## Crystals that contain aluminium: mean nearest-neighbour distance and maximum atomic spin moment

We calculate the mean nearest-neighbour distance and maximum atomic spin moment of 12 crystals that contain aluminium with WC, running SIESTA 5.4.2, and collect the results in this table. The calculations do not produce the mean atomic mass. We compute it from the formula. Whether all of these crystals can be made lies outside what these calculations show. Some are known only on paper.

| crystal | structure | mean nearest-neighbour distance (Å) | max. spin moment of an atom (μB) | mean atomic mass (u) |
|---|---|---|---|---|
| Al2Ni2CuAg5 | Pm | 2.64 | 0.36 | 77 |
| AlCu2Mo | F-43m | 2.58 | 0.48 | 63 |
| Al2CoAg | P4/mmm | 2.55 | 0.54 | 55 |
| Al2Ni2Cu3Ag3 | Pm | 2.55 | 0.24 | 69 |
| TiAlNiCu | P4mm | 2.52 | 0.11 | 49 |
| AlNiCu3 | Cm | 2.51 | 0.15 | 55 |
| AlCo | R-3m | 2.47 | 0.67 | 43 |
| AlFe2Co3 | P-3m1 | 2.43 | 2.76 | 53 |
| Al2FeCo3 | P-3m1 | 2.43 | 2.66 | 48 |
| La3TiAl2O9 | Cmmm | 2.05 | 0.59 | 44 |
| AlFeBi2O6 | R3 | 2.02 | 3.96 | 60 |
| AlFe3C | Pm-3m | 2.02 | 1.05 | 41 |

The table's largest maximum atomic spin moment belongs to AlFeBi2O6 (3.96 μB), its smallest to TiAlNiCu (0.11 μB). In most cases, a crystal whose mean nearest-neighbour distance is larger has a smaller maximum atomic spin moment. The tendency does not hold for Al2Ni2CuAg5 and TiAlNiCu. Although Al2Ni2CuAg5 has a larger mean nearest-neighbour distance (2.64 Å, against 2.52 Å for TiAlNiCu), its maximum atomic spin moment of 0.36 μB is larger than the 0.11 μB of TiAlNiCu. AlCu2Mo also breaks the tendency: its mean nearest-neighbour distance of 2.58 Å is larger than the 2.51 Å of AlNiCu3, yet its maximum atomic spin moment of 0.48 μB is larger than the 0.15 μB of AlNiCu3. The mean maximum atomic spin moment is 2.61 μB among the 4 crystals that contain iron and 0.39 μB among the others.